The table lists work function and density of states near the Fermi level for 9 films with (001) faces. All values were calculated at the PBEsol level with SIESTA 5.4.2. The crystal structures were relaxed beforehand with PBE.

<table>
<tr><th>crystal</th><th>crystal structure</th><th>film</th><th>work function (eV)</th><th>DOS within 0.2 eV of the Fermi level (states/eV per atom)</th></tr>
<tr><td>Ti2N(001)</td><td>rutile</td><td>7.6 Å</td><td>2.6</td><td>0.9</td></tr>
<tr><td>ZrTi2N3(001)</td><td>Immm</td><td>9.3 Å</td><td>3.3</td><td>0.4</td></tr>
<tr><td>ZrNi(001)</td><td>Cmcm</td><td>8.1 Å</td><td>3.4</td><td>0.9</td></tr>
<tr><td>W(001)</td><td>bcc</td><td>20.7 Å</td><td>3.6</td><td>0.7</td></tr>
<tr><td>In(001)</td><td>bcc</td><td>13.3 Å</td><td>3.7</td><td>0.6</td></tr>
<tr><td>Ta2NbC3(001)</td><td>I4/mmm</td><td>20.2 Å</td><td>3.8</td><td>0.3</td></tr>
<tr><td>TiSi2(001)</td><td>Cmcm</td><td>7.2 Å</td><td>4.3</td><td>0.5</td></tr>
<tr><td>ScBN2(001)</td><td>C2/m</td><td>9.8 Å</td><td>4.4</td><td>0.1</td></tr>
<tr><td>Pd(001)</td><td>fcc</td><td>5.9 Å</td><td>5.2</td><td>2.4</td></tr>
</table>

The highest density of states near the Fermi level in the table belongs to Pd(001), at 2.4 states/eV per atom. The lowest belongs to ScBN2(001), at 0.1 states/eV per atom. We see no clear pattern between work function and density of states near the Fermi level in this set.